The table below lists the transverse speed of sound and volume per atom of 6 crystals of space group P4/mmm, which we calculate with r2SCAN in VASP.

| crystal | transverse speed of sound (km/s) | volume per atom (Å³) |
|---|---|---|
| TiNbC2 | 5.85 | 10.85 |
| K2TaNbO6 | 4.73 | 12.92 |
| BaNbPO2 | 3.67 | 17.30 |
| Mg4GeSn | 3.50 | 23.64 |
| GePbSe2 | 2.26 | 26.02 |
| NiAu2Sn | 1.24 | 16.78 |

In most cases, a crystal with a larger volume per atom has a lower transverse speed of sound. Mg4GeSn and NiAu2Sn go against this tendency: Mg4GeSn has the larger volume per atom (23.64 Å³ against 16.78 Å³), yet its transverse speed of sound is higher (3.50 km/s against 1.24 km/s). GePbSe2 has the largest volume per atom in the table, 26.02 Å³, and TiNbC2 has the smallest, 10.85 Å³.